# Crystals of three elements: mean nearest-neighbour distance and density

I calculated the mean nearest-neighbour distance and density of 14 crystals of three elements with SCAN0, using VASP, and the values are collected in the table below. Keep in mind that the mean atomic mass is not a computed result. It is fixed by the composition.

```
crystal          structure  mean nearest-neighbour distance (Å)  mean atomic mass (u)  density (g/cm³)
LiAgS         half-Heusler                               2.5725                    49            4.652
ZnAl2Te4             P-42m                               2.6295                    90            4.942
Al2HgTe4             P-42m                               2.6554                   109            5.688
LiAgTe        half-Heusler                               2.7942                    81            5.992
Li2GeTe3              Imm2                               2.6027                    78            4.356
Li2SnTe3              Imm2                               2.7194                    86            4.444
CdGeP2               I-42d                               2.3778                    62            4.647
LiPbBr3   cubic perovskite                               3.1756                    91            3.735
CsPbBr3   cubic perovskite                               3.1945                   116            4.687
Al2CdTe4             P-42m                               2.6570                    97            4.983
GaAlN2                Cmmm                               1.8778                    31            4.648
CdGeAs2              I-42d                               2.4739                    84            5.644
LaCuO2                R-3m                               1.9566                    59            5.457
CaAl2Te4             P-42m                               2.6857                    86            3.928
```

Of all the crystals here, CsPbBr3 has the largest mean nearest-neighbour distance, 3.1945 Å, and GaAlN2 the smallest mean nearest-neighbour distance, 1.8778 Å. I see a general trend: a higher mean atomic mass usually comes with a larger mean nearest-neighbour distance. I'd point out ZnAl2Te4 and LiAgTe as a counterexample. ZnAl2Te4 has a mean atomic mass of 90 u and LiAgTe one of 81 u, while their mean nearest-neighbour distances are 2.6295 Å and 2.7942 Å, so the mean nearest-neighbour distance of ZnAl2Te4 is smaller. With a mean atomic mass of 90 u, ZnAl2Te4 is close to LiPbBr3 at 91 u. Their mean nearest-neighbour distances, though, are 2.6295 Å and 3.1756 Å.